# Product of resistivity and mean free path, entropy at 298 K, transverse speed of sound and Drude plasma energy computed for crystals of the CsCl type

The following table gives calculated product of resistivity and mean free path, entropy at 298 K, transverse speed of sound and Drude plasma energy for 6 crystals of the CsCl type. The calculations used PBEsol and were carried out with VASP.

| crystal | resistivity × mean free path (×10⁻¹⁶ Ω m²) | entropy at 298 K (J/(K·mol of atoms)) | transverse speed of sound (km/s) | Drude plasma energy (eV) |
|---|---|---|---|---|
| TiRu | 14.454 | 26.07 | 3.63 | 4.981 |
| GaRu | 5.704 | 32.97 | 3.12 | 7.527 |
| NbW | 6.645 | 31.51 | 2.48 | 8.370 |
| VW | 5.873 | 28.69 | 2.26 | 7.872 |
| TaW | 6.110 | 34.92 | 2.09 | 8.238 |
| BaZn | 12.940 | 53.17 | 1.87 | 5.079 |

In general, a higher transverse speed of sound is accompanied by a lower entropy at 298 K, with some exceptions. The tendency does not hold for GaRu and VW. Although the transverse speed of sound of GaRu is higher (3.12 km/s compared with 2.26 km/s), its entropy at 298 K, 32.97 J/(K·mol of atoms), is higher than that of VW, 28.69 J/(K·mol of atoms). Moving down the group does not give a uniform change in the transverse speed of sound: VW 2.26 km/s, NbW 2.48 km/s, TaW 2.09 km/s. Of the crystals listed, TiRu has the highest transverse speed of sound (3.63 km/s) and BaZn the lowest (1.87 km/s). Averaged over the 3 crystals that contain tungsten, the transverse speed of sound is 2.28 km/s, while the remaining crystals average 2.87 km/s.